## Calculated outward shift of the neighbours and maximum atomic spin moment of tantalum vacancies

Calculations with r2SCAN in the unnamed code give the outward shift of the neighbours and maximum atomic spin moment of the 14 tantalum vacancies collected in the table.

| crystal | crystal structure | defect | mean outward shift of neighbours (Å) | max. spin moment of an atom (μB) |
|---|---|---|---|---|
| ScZrTaO6 | P4_2nm | Ta vacancy, cell of 35 atoms | 0.3 | 1.111 |
| ScHfTaO6 | P4_2nm | Ta vacancy, cell of 35 atoms | 0.3 | 1.099 |
| TaNbAl2O8 | Pnc2 | Ta vacancy, cell of 47 atoms | 0.1 | 1.078 |
| TaCo4Ir | F-43m | Ta vacancy, cell of 23 atoms | 0.0 | 1.953 |
| TaCo3 | Cu3Au type | Ta vacancy, cell of 31 atoms | -0.1 | 1.357 |
| KTaO3 | cubic perovskite | Ta vacancy, cell of 39 atoms | 0.1 | 0.541 |
| LiTaO3 | R3c | Ta vacancy, cell of 39 atoms | 0.2 | 0.968 |
| Ba2TaAlO6 | P4/mmm | Ta vacancy, cell of 39 atoms | 0.2 | 0.556 |
| KLiTa2O6 | R3 | Ta vacancy (site 1 of 2), cell of 29 atoms | 0.4 | 1.016 |
| LaYTa2O8 | C2 | Ta vacancy (site 1 of 2), cell of 23 atoms | -0.5 | 0.300 |
| NaLiTaNbO6 | R3 | Ta vacancy, cell of 39 atoms | 0.4 | 1.005 |
| SrTa2O6 | P4/mmm | Ta vacancy, cell of 35 atoms | -0.3 | 0.294 |
| TaAlO4 | Pbcn | Ta vacancy, cell of 47 atoms | 0.1 | 1.027 |
| LuScTa2O8 | C2 | Ta vacancy (site 2 of 2), cell of 23 atoms | 0.1 | 1.139 |

In this table, outward shift of the neighbours and maximum atomic spin moment show no clear relation to each other. The largest maximum atomic spin moment in the table belongs to the Ta vacancy in TaCo4Ir, at 1.953 μB, and the smallest to the Ta vacancy in SrTa2O6, at 0.294 μB.